The table lists the lattice parameter c, volume per atom and density of 6 crystals of space group P6_3/mcm that contain germanium, calculated with PBE in the unnamed plane-wave code.

```
crystal  c (Å)  volume per atom (Å³)  density (g/cm³)
Ta5Ge3    5.34                 16.90             13.8
W5Ge3     5.20                 15.58             15.2
Mo5Ge3    5.15                 15.46              9.4
Y5Si3Ge   6.35                 23.43              4.7
Ti5Ge3    5.22                 16.25              5.8
Hf5Ge3    5.57                 19.26             12.0
```

Y5Si3Ge marks the upper end of the volume per atom range with 23.43 Å³, and Mo5Ge3 the lower end with 15.46 Å³. Lattice parameter c and volume per atom put the crystals in the same order throughout.